The table below gives calculated values of the change in volume per atom and distance to the site's neighbours for 10 point defects in crystals that contain niobium. All calculations used r2SCAN as implemented in GPAW 26.7.0.

```
crystal    crystal structure                      defect  change in volume (%)  mean distance to neighbours (Å)
NbH2                fluorite   F-doped, cell of 24 atoms                  4.79                             2.22
TaNbAl10                P312                      10% Sn                  4.32                             2.91
Ta2Nb3VN6               P3m1                     16.7% O                  1.75                             2.28
TaNbP4                    Cm  Sn-doped, cell of 36 atoms                  1.57                             2.92
TiTaNb2C4               P2/m                      25% Hf                  1.46                             2.26
TaNbP2                  Imm2                      20% Hf                  1.37                             2.59
TaNbC                   P3m1                    16.7% Sc                  1.33                             2.28
TaNbVN3                 Amm2                     16.7% C                  0.80                             2.17
NbMoC2                 P-3m1                      25% Ta                 -0.01                             2.26
NbSi2                 P6_222                    16.7% Ta                 -0.12                             2.71
```

At 4.79 %, the change in volume per atom of F-doped NbH2 is the largest in the table. That of NbSi2 with 16.7% Ta, -0.12 %, is the smallest. No clear relation between change in volume per atom and distance to the site's neighbours is apparent in this table.